**Crystals of space group F222: formation energy, mean nearest-neighbour distance and density**

Below are the formation energy, mean nearest-neighbour distance and density of 12 crystals of space group F222. The calculations used r2SCAN as implemented in the unnamed code.

```
crystal     formation energy (eV/atom)  mean nearest-neighbour distance (Å)  density (g/cm³)
Ga2Si3Ge                         0.338                                 2.53            4.867
TiNbSi4                         −0.536                                 2.54            4.902
TiVSi2Ge2                       −0.337                                 2.54            5.879
TiNbSi2Ge2                      −0.428                                 2.58            6.258
TiVGe4                          −0.246                                 2.59            7.128
Si3GePb2                         0.494                                 2.69            7.202
TaNbSi4                         −0.470                                 2.54            7.317
MoSiGe                          −0.154                                 2.57            7.657
TiTaSi2Ge2                      −0.373                                 2.57            7.910
Sc2Ta2GaAs                      −0.602                                 2.72            9.161
HfNbGe4                         −0.370                                 2.67            9.214
WSiGe                            0.086                                 2.63           11.076
```

Compared pair by pair, the crystal whose density is higher usually has the larger mean nearest-neighbour distance too. TaNbSi4 and TiNbSi2Ge2 go against this tendency. TaNbSi4 has the higher density (7.317 g/cm³ against 6.258 g/cm³), yet its mean nearest-neighbour distance is smaller: 2.54 Å against 2.58 Å. The 5 crystals that contain titanium have a mean density of 6.415 g/cm³, the others a mean of 8.071 g/cm³.